In this exercise we look at 9 crystals of space group P4/mmm. For each one, the maximum zone-centre phonon frequency without LO shift, Young's modulus, density and bulk modulus were calculated with PET-OMAD-S, using UPET.

| crystal | max. phonon at Γ, no LO shift (cm⁻¹) | Young's modulus (GPa) | density (g/cm³) | bulk modulus (GPa) |
|---|---|---|---|---|
| Cs2AgBiI6 | 112.26 | 22.33 | 5.10 | 18.54 |
| CsSn2PCl6 | 191.64 | 23.44 | 3.36 | 26.52 |
| Cs2GeSnCl6 | 234.06 | 32.88 | 3.60 | 26.73 |
| Li2MgBi | 310.95 | 64.72 | 5.01 | 30.79 |
| NaSc2AgTe4 | 244.15 | 65.81 | 5.92 | 55.21 |
| YAl2InAs4 | 232.74 | 87.65 | 5.47 | 77.56 |
| Al4CuAg | 329.72 | 89.98 | 4.47 | 84.45 |
| ZrAlC2 | 678.24 | 267.20 | 5.13 | 194.96 |
| Ti4CN3 | 655.44 | 431.23 | 5.41 | 270.53 |

Sorted by Young's modulus, the crystals stand in the same order as sorted by bulk modulus, with no exceptions. Reading down the Young's modulus column, Ti4CN3 has the highest value at 431.23 GPa, and Cs2AgBiI6 has the lowest at 22.33 GPa.